Computed maximum shift of a host atom, outward shift of the neighbours and maximum gap near the Fermi level for point defects in crystals that contain silver

In this table, 9 point defects in crystals that contain silver appear with their maximum shift of a host atom, outward shift of the neighbours and maximum gap near the Fermi level. None of the numbers were measured. All were calculated with PBEsol in GPAW.

```
crystal     crystal structure                                                defect  max. shift of a host atom (Å)  mean outward shift of neighbours (Å)  max. gap near the Fermi level (eV)
Na6LiAgS4                C2/m            S vacancy (next to 1 Ag), cell of 23 atoms                           0.39                                 -0.39                               1.278
LiAg2BrCl2               P3m1  Ag vacancy (next to 3 Br and 3 Cl), cell of 23 atoms                           0.16                                 -0.01                               1.795
AgGaS2                  I-42d                           S vacancy, cell of 31 atoms                           1.05                                 -0.64                               0.958
AgH                  wurtzite                          Ag vacancy, cell of 35 atoms                           0.18                                 -0.08                               0.885
AgCl                rock salt                          Ag vacancy, cell of 31 atoms                           0.08                                  0.08                               0.895
Ga2CuAgSe4                I-4                          Ag vacancy, cell of 31 atoms                           0.23                                 -0.22                               0.315
AlGaAg2Se4                I-4                          Al vacancy, cell of 31 atoms                           0.37                                 -0.25                               0.753
AgBiSe2                  R-3m                          Bi vacancy, cell of 27 atoms                           0.26                                  0.21                               0.538
Cs2AgBiF6               Fm-3m                          Cs vacancy, cell of 29 atoms                           0.16                                  0.10                               2.772
```

In this table, maximum gap near the Fermi level and maximum shift of a host atom show no clear relation. At the top end of the maximum gap near the Fermi level range stands the Cs vacancy in Cs2AgBiF6 with 2.772 eV. The bottom end is the Ag vacancy in Ga2CuAgSe4 with 0.315 eV.